Mean nearest-neighbour distance and electron affinity of films that contain antimony

Listed below are the mean nearest-neighbour distance and electron affinity of 12 films that contain antimony, as calculated with PBE in VASP.

```
crystal             crystal structure    film  mean nearest-neighbour distance (Å)  electron affinity (eV)
Al4SbAsP2(11-20)                  R3m   6.1 Å                               2.4259                    5.03
AlGa2SbP2(11-20)                 P3m1   6.1 Å                               2.4218                    4.85
PdSbS(001)                      P2_13  12.5 Å                               2.5077                    4.76
Ga5Sb4As(100)                   I-4m2   6.5 Å                               2.6292                    4.49
AlInBiSb(11-20)                   R3m   6.9 Å                               2.7604                    4.44
Al6Sb2AsP3(100)                    C2  12.3 Å                               2.4345                    4.31
Al2Ga2SbAs3(11-20)                R3m  10.4 Å                               2.4993                    4.25
AlGaIn2Sb4(010)                    Cm   4.5 Å                               2.7017                    3.79
K2Pb2SbP(11-20)                  P3m1   4.4 Å                               2.9260                    2.72
Ba2AgSb(110)                  Heusler  11.8 Å                               3.5259                    2.70
Na3Sb(0001)                  P6_3/mmc   9.5 Å                               3.1132                    2.30
Ba2AlSb(010)                     Amm2   5.2 Å                               3.0713                    2.29
```

At the top end of the electron affinity range stands Al4SbAsP2(11-20) with 5.03 eV. The bottom end is Ba2AlSb(010) with 2.29 eV. As a tendency, electron affinity drops as mean nearest-neighbour distance grows. Entries with a larger mean nearest-neighbour distance generally show a smaller electron affinity. Not every pair follows this. PdSbS(001) has a larger mean nearest-neighbour distance than Al6Sb2AsP3(100), 2.5077 Å against 2.4345 Å, yet its electron affinity is larger: 4.76 eV against 4.31 eV. A mean electron affinity of 4.52 eV is found for the 4 crystals that contain arsenic, and one of 3.48 eV for all others.